We report the density, elastic constant C33 and Debye temperature of 8 crystals that contain antimony. The values were obtained from PET-OMat-S+D3(BJ) calculations in UPET 0.3.1.

```
crystal	structure	density (g/cm³)	C33 (GPa)	elastic Debye temperature (K)
InBSbP	P3m1	5.361	185.28	330.3
Ga4In3Sb7	R3m	5.562	83.38	204.5
AlGa2In3Sb6	P3m1	5.373	89.10	202.9
Ga4In4Sb4AsP3	P3m1	5.255	117.18	249.2
Bi3Sb5	R3m	7.984	50.21	162.9
CaLiSb	P4/nmm	3.941	54.10	318.6
Ga4Sb2AsP	P-4m2	5.206	91.39	293.4
Na3SbS3	R3c	3.135	31.46	280.9
```

The highest density in the table belongs to Bi3Sb5, at 7.984 g/cm³, and the lowest density to Na3SbS3, at 3.135 g/cm³. There is a tendency for the Debye temperature to be lower where the density is higher. The tendency does not hold for InBSbP and Na3SbS3. Although InBSbP has a higher density, 5.361 g/cm³ compared with 3.135 g/cm³, its Debye temperature of 330.3 K is higher than the 280.9 K of Na3SbS3. InBSbP and AlGa2In3Sb6 match closely in density (5.361 g/cm³, 5.373 g/cm³) but not in Debye temperature (330.3 K, 202.9 K).